**Density of states near the Fermi level and energy above the bulk of sheets that contain sulfur**

Listed here are 9 sheets that contain sulfur together with their density of states near the Fermi level and energy above the bulk, which were obtained from PBE+D3(BJ) calculations in VASP.

```
crystal,form,DOS within 0.2 eV of the Fermi level (states/eV per atom),energy above the bulk (J/m²)
TiTeS,single layer,0.448,0.545
Ti2Sn2SeS7,2 layers,0.163,0.422
VWS4,2 layers,0.501,0.620
TaVS5,2 layers,0.260,0.291
NbWSn2S8,2 layers,0.377,0.446
GaIn2S4,2 layers,0.425,0.309
ReW2S6,2 layers,0.484,0.624
Nb2TeS3,3 layers,0.754,0.579
LuVS6,2 layers,0.283,0.486
```

At the upper end of the range of energy above the bulk lies ReW2S6 with 0.624 J/m², and at the lower end TaVS5 with 0.291 J/m². Crystals with a higher energy above the bulk tend to have a higher density of states near the Fermi level as well. This does not hold for ReW2S6 compared with Nb2TeS3. With a higher energy above the bulk, 0.624 J/m² versus 0.579 J/m², ReW2S6 nonetheless has a lower density of states near the Fermi level, 0.484 states/eV per atom versus 0.754 states/eV per atom. LuVS6 and GaIn2S4 provide a further exception: with 0.486 J/m², the energy above the bulk of LuVS6 is higher than the 0.309 J/m² of GaIn2S4, while the density of states near the Fermi level of LuVS6, at 0.283 states/eV per atom, is lower than that of GaIn2S4 (0.425 states/eV per atom).